For 8 crystals that contain sulfur, the minimum direct gaps were calculated with evGW@r2SCAN in VASP and are given in the table. The geometries used here come from an earlier relaxation with HSE06. The mean atomic mass follows from the chemical formula alone.

```
crystal            minimum direct gap (eV)  mean atomic mass (u)
MgS (rock salt)                       6.06                  28.2
MgS (zinc blende)                     6.06                  28.2
MgS (wurtzite)                        6.05                  28.2
LiGaS2 (I-42d)                        5.39                  35.2
ZnS (zinc blende)                     3.96                  48.7
ZnS (P6_3mc)                          3.86                  48.7
CaAg2S2 (P-3m1)                       2.14                  64.0
GaAuS2 (I-42d)                        0.94                  82.7
```

The minimum direct gap tends to fall as the mean atomic mass rises across the table. Averaged over the 3 crystals that contain magnesium, the minimum direct gap is 6.06 eV. The remaining crystals average 3.26 eV.